Calculation record: degree of spin polarisation near the Fermi level, Fermi velocity and net spin moment per atom of crystals of the Cu3Au type

This table contains 8 crystals of the Cu3Au type. For each, the degree of spin polarisation near the Fermi level, Fermi velocity and net spin moment per atom were calculated with PBEsol in Quantum ESPRESSO. Before these calculations, all structures had been relaxed with PBE.

```
crystal  degree of spin polarisation (%)  mean Fermi velocity (×10⁵ m/s)  net moment per atom (μB)
MnNi3                               0.29                           2.383                       1.2
Mn3Pt                              16.25                           3.516                       0.5
MnPt3                              23.87                           3.917                       1.1
FePt3                              35.46                           3.188                       1.1
FePd3                              43.05                           3.125                       1.1
FeNi3                              59.13                           3.356                       1.2
Fe3Pt                              63.61                           3.157                       2.2
FeCo3                              68.85                           3.450                       1.9
```

Ordering the crystals by net spin moment per atom shows that the degree of spin polarisation near the Fermi level is generally higher where the net spin moment per atom is larger. Compared with FePt3, MnNi3 has a larger net spin moment per atom (1.2 μB against 1.1 μB) but a degree of spin polarisation near the Fermi level that is lower (0.29 % against 35.46 %). This pair runs against the tendency. In the table, the net spin moment per atom of Fe3Pt (2.2 μB) is the largest, and that of Mn3Pt (0.5 μB) the smallest.